Calculations with mBJ in VASP supplied the effective hole mass and band gap shown below for 7 crystals of space group F-43m. The crystal structures had previously been relaxed with r2SCAN. Mean atomic masses are derived from the formulae, not from the calculations.

```
crystal     mean atomic mass (u)  hole mass (mₑ)  band gap (eV)
Sc4MnZnSe8                 66.57            0.46          1.085
Si7GeC8                    22.83            0.50          2.363
MgSc4ZnSe8                 64.38            0.50          1.439
MgSc4ZnS8                  37.57            0.67          2.071
Ti5SiN8                    27.11            0.81          1.142
MgZnAl4O8                  23.26            1.41          6.298
MgSc4ZnO8                  28.39            1.57          5.052
```

No crystal in the table exceeds the effective hole mass of MgSc4ZnO8, which is 1.57 mₑ, and none falls below that of Sc4MnZnSe8, which is 0.46 mₑ. As a rule, though not without exceptions, the crystals whose band gap is larger also have the larger effective hole mass. Compared with Ti5SiN8, Si7GeC8 has the larger band gap (2.363 eV against 1.142 eV) and yet the smaller effective hole mass (0.50 mₑ against 0.81 mₑ). A mean effective hole mass of 1.04 mₑ is found for the 4 crystals that contain magnesium, and one of 0.59 mₑ for the remainder. Descending a group in one element gives the series MgSc4ZnO8 1.57 mₑ, MgSc4ZnS8 0.67 mₑ, MgSc4ZnSe8 0.50 mₑ, and the effective hole mass falls at every step.